## Maximum gap near the Fermi level and change in volume per atom in a set of tin-doped crystals

Here I have collected maximum gap near the Fermi level and change in volume per atom for 18 tin-doped crystals. All values were calculated with PBEsol, using the unnamed code.

| crystal | crystal structure | defect | max. gap near the Fermi level (eV) | change in volume (%) |
|---|---|---|---|---|
| ZnIn2Se4 | I-4 | Sn-doped, −1% biaxial strain in the (001) plane, cell of 35 atoms | 0.67 | 0.523 |
| Sc2O3 | C2/m | Sn-doped, cell of 30 atoms | 3.26 | 1.336 |
| CuPN2 | I-42d | Sn-doped, cell of 40 atoms | 1.57 | 3.634 |
| Na2Al3AgO6 | C2/m | Sn-doped, cell of 48 atoms | 1.83 | 3.797 |
| AlGa2In2P5 | Cm | Sn-doped, cell of 30 atoms | 1.18 | 0.399 |
| Al2GaInN4 | P-42m | Sn-doped, +1% biaxial strain in the (001) plane, cell of 32 atoms | 1.53 | 1.960 |
| ZnSiN2 | Pna2_1 | Sn-doped, cell of 32 atoms | 2.83 | 3.491 |
| LiTa2AgO6 | R3 | Sn-doped, cell of 40 atoms | 2.43 | 0.175 |
| PbSb2O6 | P-31m | Sn-doped, cell of 54 atoms | 1.88 | −1.098 |
| GaInN2 | Cm | Sn-doped, cell of 36 atoms | 0.22 | 2.239 |
| GeO2 | Pbcn | Sn-doped, cell of 24 atoms | 1.74 | 3.592 |
| Ta3N5 | Cmcm | Sn-doped, cell of 48 atoms | 1.34 | 0.698 |
| GeTe | R3m | Sn-doped, cell of 54 atoms | 0.42 | 0.728 |
| Pb3O4 | Pbam | Sn-doped, cell of 28 atoms | 0.88 | −1.570 |
| GaAlP2 | P3m1 | Sn-doped, cell of 36 atoms | 1.22 | 1.321 |
| AlCu2BS4 | I-4 | Sn-doped, cell of 32 atoms | 0.61 | 2.761 |
| Ba2LaTaO6 | R-3 | Sn-doped, cell of 40 atoms | 3.65 | 0.442 |
| ZnO | wurtzite | Sn-doped, cell of 36 atoms | 0.74 | 2.667 |

Knowing the maximum gap near the Fermi level of a crystal here says little about its change in volume per atom. The largest change in volume per atom in the table belongs to Sn-doped Na2Al3AgO6 (3.797 %), the smallest to Sn-doped Pb3O4 (−1.570 %).